**Crystals that contain silver and their calculated band gaps**

Listed here are 6 crystals that contain silver together with their band gaps, which were computed with revPBE using ABINIT 10.8.3. Each structure entered these calculations after a prior relaxation with PBEsol. The mean atomic mass listed in the table is not a result of the calculations but follows directly from the chemical formula. Measured band gaps are usually larger than the ones revPBE gives.

| crystal | structure | band gap (eV) | mean atomic mass (u) |
|---|---|---|---|
| LiAgH4N2 | Fdd2 | 2.9 | 18.4 |
| NaLi2AgH8N4 | C2 | 2.4 | 13.1 |
| TaAgO3 | cubic perovskite | 1.9 | 67.4 |
| NbAg3Se4 | P-43m | 1.5 | 91.6 |
| In2AgSn2 | I4mm | 0.0 | 115.0 |
| NbAg3Se4 | Ima2 | 0.0 | 91.6 |

In general, a larger band gap goes along with a lower mean atomic mass in this set. LiAgH4N2 and NaLi2AgH8N4 go against this: LiAgH4N2 has the larger band gap of the two (2.9 eV against 2.4 eV), yet its mean atomic mass is higher (18.4 u against 13.1 u).